## Outward shift of the neighbours, maximum shift of a host atom and defect formation energy of gallium vacancies

Here are 13 gallium vacancies. For each one the table gives the outward shift of the neighbours, maximum shift of a host atom and defect formation energy. These are calculated values, from PBE runs in the unnamed code.

| crystal | crystal structure | defect | mean outward shift of neighbours (Å) | max. shift of a host atom (Å) | defect formation energy (eV) |
|---|---|---|---|---|---|
| AlGaAsN | P3m1 | Ga vacancy, cell of 35 atoms | 0.525 | 0.5 | 1.0 |
| Sc3AlGa2N6 | Cm | Ga vacancy (site 1 of 2), cell of 35 atoms | 0.281 | 0.3 | 6.9 |
| Al2Ga3In3N8 | Cm | Ga vacancy (site 2 of 3), cell of 31 atoms | 0.255 | 0.3 | 6.5 |
| Ga2InAu2 | P6_3/mmc | Ga vacancy, cell of 29 atoms | 0.046 | 0.1 | 0.9 |
| GaPt | P2_13 | Ga vacancy, cell of 31 atoms | 0.024 | 0.1 | 1.9 |
| Ti2AlGa | Pmmm | Ga vacancy, cell of 31 atoms | -0.004 | 0.0 | 2.7 |
| GaAlP2 | Pmn2_1 | Ga vacancy, cell of 31 atoms | -0.062 | 0.1 | 4.6 |
| Ga3Ge2 | R-3m | Ga vacancy (next to 6 Ga and 6 Ge), cell of 34 atoms | -0.103 | 0.2 | 0.1 |
| GaAlAs2 | P-4m2 | Ga vacancy, cell of 31 atoms | -0.135 | 0.1 | 3.6 |
| GaInSb2 | P-4m2 | Ga vacancy (site 1 of 2), cell of 23 atoms | -0.240 | 0.3 | 2.2 |
| Ga2In2Sb3As | R3m | Ga vacancy (next to 1 As and 3 Sb), cell of 31 atoms | -0.240 | 0.3 | 2.4 |
| Al2Ga4InSb7 | Cm | Ga vacancy (site 4 of 4), cell of 27 atoms | -0.321 | 0.4 | 2.2 |
| Ga2Te2S | Cc | Ga vacancy (next to 1 S and 3 Te), cell of 39 atoms | -0.362 | 1.2 | 1.7 |

Sorting by defect formation energy does not sort by maximum shift of a host atom. In this set they seem unrelated. The highest defect formation energy belongs to the Ga vacancy in Sc3AlGa2N6, with 6.9 eV. The lowest defect formation energy belongs to the Ga vacancy in Ga3Ge2, with 0.1 eV. Split the table in two. The 3 crystals that contain nitrogen have a mean defect formation energy of 4.8 eV. The others have a mean of 2.2 eV. These are neutral defects. The pure elements serve as the source and sink of atoms for their energies.